## Crystals of three elements: band gaps

r2SCAN calculations in VASP 6.6.1 gave the band gaps listed here for 10 crystals of three elements. Before these calculations, the crystal structures had been relaxed with rev-vdW-DF2. The mean atomic mass follows from the formula alone and was not calculated.

| crystal | band gap (eV) | mean atomic mass (u) |
|---|---|---|
| GeSb2S4 (R3m) | 0.203 | 63.5 |
| Ti2Te3Se (P3m1) | 0.000 | 92.9 |
| InB2N3 (Fmm2) | 2.558 | 29.7 |
| TaPtS4 (P2/m) | 0.000 | 84.0 |
| Ge4Se3S (Pmc2_1) | 0.970 | 69.9 |
| GaAgTe2 (R3m) | 0.000 | 108.2 |
| HfGeCl6 (R-3m) | 3.321 | 58.0 |
| ZrSnTe4 (P3m1) | 0.000 | 120.1 |
| InBiS2 (P3m1) | 1.215 | 97.0 |
| MnTeS (P-6m2) | 0.000 | 71.5 |

Mean band gap: 0.000 eV for the 4 crystals that contain tellurium, 1.378 eV for the others. Crystals with a higher mean atomic mass mostly have a smaller band gap. Compare InBiS2 and MnTeS: the mean atomic mass of InBiS2 is higher (97.0 u against 71.5 u), but its band gap is larger (1.215 eV against 0.000 eV).